A table of distance to the site's neighbours, change in volume per atom and maximum gap near the Fermi level for point defects in crystals that contain sulfur

Collected here are 9 point defects in crystals that contain sulfur together with their distance to the site's neighbours, change in volume per atom and maximum gap near the Fermi level, as calculated in GPAW with PBE.

\begin{tabular}{lrrrrr}
\hline
crystal & crystal structure & defect & mean distance to neighbours (Å) & change in volume (\%) & max. gap near the Fermi level (eV) \\
\hline
In2S3 & R-3c & Cd-doped, cell of 30 atoms & 2.70 & 0.2 & 0.3 \\
Sn2SeS3 & Ima2 & Te-doped, cell of 24 atoms & 2.90 & 1.6 & 0.4 \\
Zn6SeS5 & P3m1 & 20\% Cl & 2.68 & 5.6 & 0.5 \\
Pb2SeS & R-3m & Cl-doped, cell of 28 atoms & 3.21 & 0.4 & 0.5 \\
Cd2SeS & P-4m2 & Cl-doped, cell of 32 atoms & 2.85 & 1.4 & 0.7 \\
Al2CS & R3m & Br-doped, cell of 28 atoms & 2.62 & 1.5 & 0.8 \\
Ga2CS & P3m1 & Si-doped, +2\% biaxial strain in the (0001) plane, cell of 36 atoms & 1.95 & 0.1 & 1.0 \\
ZnS & P6\_3mc & 6.25\% Cl, +2.4\% biaxial strain in the (0001) plane & 2.60 & 1.0 & 1.8 \\
Ba3SrS4 & Pm-3m & Rb-doped, cell of 32 atoms & 3.41 & 1.4 & 2.4 \\
\hline
\end{tabular}

Among these crystals, Cd-doped In2S3 has the smallest maximum gap near the Fermi level, 0.3 eV, and Rb-doped Ba3SrS4 the largest, 2.4 eV. The distance to the site's neighbours does not follow the maximum gap near the Fermi level in any clear way here. A mean maximum gap near the Fermi level of 0.5 eV belongs to the 4 crystals that contain selenium, and one of 1.3 eV to all the others.